## Films that contain tungsten compared by surface energy and density of states near the Fermi level

Here we compare surface energy and density of states near the Fermi level for 6 films that contain tungsten. The values come from calculations with r2SCAN+SOC, run in the unnamed plane-wave code.

```
crystal,crystal structure,film,surface energy (J/m²),DOS within 0.2 eV of the Fermi level (states/eV per atom)
Zr2WSi2(100),P4/mbm,10.0 Å,2.66,0.71
Nb2W(001),I4/mmm,9.7 Å,2.66,1.20
WGe2(101),I4/mmm,6.1 Å,1.63,0.62
WB3(10-10),R-3m,7.5 Å,3.69,0.30
Ta4W(100),I4/m,10.9 Å,3.14,0.99
NbW(010),Cmmm,13.5 Å,2.82,0.75
```

In this table, density of states near the Fermi level and surface energy show no clear relation.